## Ionisation energy, electron affinity and band gap of sheets that contain sulfur

The table below lists 6 sheets that contain sulfur. For each crystal it gives the ionisation energy, electron affinity and band gap. All values were calculated with rSCAN in VASP 6.6.1. The crystal structures were relaxed before these calculations. This was done with another method, r2SCAN+D3(BJ).

| crystal | form | ionisation energy (eV) | electron affinity (eV) | band gap (eV) |
|---|---|---|---|---|
| SnS2 | 4 layers | 7.062 | 5.34 | 1.719 |
| Hf2SnS6 | single layer | 6.956 | 5.52 | 1.439 |
| Hf2TiS6 | 2 layers | 6.540 | 5.71 | 0.829 |
| HfSeS | 2 layers | 6.201 | 5.08 | 1.125 |
| Hf3Se5S | 2 layers | 6.035 | 5.05 | 0.984 |
| W2SeS3 | 2 layers | 5.115 | 3.74 | 1.377 |

There is a tendency in the table. Crystals with a larger electron affinity generally show a higher ionisation energy. It holds for most crystals, but not necessarily for all. The trend has exceptions, and Hf2TiS6 and SnS2 are one example. Hf2TiS6 has a larger electron affinity than SnS2 (5.71 eV versus 5.34 eV). Still, the ionisation energy of Hf2TiS6 is lower (6.540 eV versus 7.062 eV). Let us start with the ionisation energy. SnS2 has the highest ionisation energy in the table, at 7.062 eV. W2SeS3 has the lowest, at 5.115 eV. Take the 3 crystals that contain selenium. Their ionisation energy averages 5.784 eV. The other crystals average 6.853 eV.